Computed surface energy and mean nearest-neighbour distance for a set of films with (11-20) faces that contain copper

Using SevenNet at the SevenNet-l3i5 level, we calculated the surface energy and mean nearest-neighbour distance of 13 films with (11-20) faces that contain copper. The results are tabulated below.

```
crystal           crystal structure   film  surface energy (J/m²)  mean nearest-neighbour distance (Å)
Al2CuAgO4(11-20)              P-6m2  5.8 Å                   1.03                                1.855
GaInCu2O4(11-20)              P-3m1  4.7 Å                   0.74                                1.879
LaCuO2(11-20)                  R-3m  9.5 Å                   0.71                                1.940
FeNiCu(11-20)                  P3m1  6.2 Å                   1.62                                2.364
Co6Cu(11-20)                   R-3m  6.1 Å                   2.68                                2.369
CoCu(11-20)                 WC type  6.1 Å                   1.93                                2.374
CrCuSe2(11-20)                  R3m  5.5 Å                   0.44                                2.390
CoCuPt(11-20)                  P3m1  5.3 Å                   1.78                                2.407
NiCu(11-20)                 WC type  4.9 Å                   1.93                                2.408
Al3CoCu(11-20)                 P3m1  6.1 Å                   1.45                                2.423
Al3NiCu(11-20)                 P3m1  4.1 Å                   1.36                                2.449
CaCuP(11-20)               P6_3/mmc  8.0 Å                   0.97                                2.473
Cu2Pt(11-20)              CdI2 type  6.7 Å                   1.85                                2.482
```

In this table, the surface energy and the mean nearest-neighbour distance show no clear relationship. Of the crystals listed, Cu2Pt(11-20) has the largest mean nearest-neighbour distance (2.482 Å) and Al2CuAgO4(11-20) the smallest (1.855 Å).